**Table of mean nearest-neighbour distance and minimum direct gap for crystals that contain scandium**

The table lists the mean nearest-neighbour distance and minimum direct gap of 13 crystals that contain scandium, as calculated with r2SCAN in the unnamed code.

| crystal | structure | mean nearest-neighbour distance (Å) | minimum direct gap (eV) |
|---|---|---|---|
| YSc2N3 | Immm | 2.269 | 0.93 |
| SrSc2SnO6 | R32 | 2.031 | 2.02 |
| ScTlS2 | P6_3/mmc | 2.750 | 1.98 |
| ScCuTe2 | I-42d | 2.658 | 1.31 |
| LuScNb2O8 | I-4m2 | 1.894 | 4.06 |
| YScO3 | I4/mcm | 2.099 | 3.52 |
| ScInO3 | R3c | 2.077 | 3.51 |
| ScVO4 | I4_1/amd | 1.773 | 3.02 |
| LaScSi2O7 | C2 | 1.732 | 5.42 |
| Sc2GaInN4 | P3m1 | 2.050 | 1.75 |
| Sc4AlBN6 | P3m1 | 1.905 | 2.61 |
| Sc2AlGaO6 | Cm | 1.920 | 3.44 |
| Sc3InN4 | Pm-3m | 2.272 | 1.11 |

A tendency can be seen for the minimum direct gap to be smaller in crystals whose mean nearest-neighbour distance is larger. An exception is found for YScO3 and Sc4AlBN6: the mean nearest-neighbour distance of YScO3 is larger (2.099 Å against 1.905 Å), yet its minimum direct gap is larger (3.52 eV against 2.61 eV). For ScTlS2 and YSc2N3, too, the tendency does not hold. The mean nearest-neighbour distance of ScTlS2 is larger (2.750 Å against 2.269 Å), but a minimum direct gap of 1.98 eV is calculated for ScTlS2, which is larger than the 0.93 eV obtained for YSc2N3.